## Crystals of space group Cm that contain arsenic and their computed band gaps

I calculated the band gaps of 8 crystals of space group Cm that contain arsenic with SCAN, using VASP, and put the results in the table below. The structures were relaxed beforehand with r2SCAN, not with the method used for these values. The mean atomic mass in the table is taken from the formula and is not a calculation result.

| crystal | mean atomic mass (u) | band gap (eV) |
|---|---|---|
| Al3InBi3As | 112 | 0.0 |
| TaNbMo2As8 | 89 | 0.0 |
| TaNbWMoAs8 | 96 | 0.0 |
| TaNbAsP | 95 | 0.0 |
| Cs4Bi2AsCl3 | 113 | 0.2 |
| AlIn3As4 | 84 | 0.4 |
| AlInAsP | 62 | 1.4 |
| Al6AsP5 | 33 | 1.9 |

The mean atomic mass and the band gap run against each other fairly well: a higher mean atomic mass mostly means a smaller band gap, with some exceptions. I'd point to Cs4Bi2AsCl3 and TaNbMo2As8 as one exception. The mean atomic mass is 113 u for Cs4Bi2AsCl3 and 89 u for TaNbMo2As8, while the band gap is 0.2 eV for Cs4Bi2AsCl3 and 0.0 eV for TaNbMo2As8, so the band gap of Cs4Bi2AsCl3 is larger despite its higher mean atomic mass. Taking only the 3 crystals that contain phosphorus, the average band gap is 1.1 eV. The remaining crystals average 0.1 eV.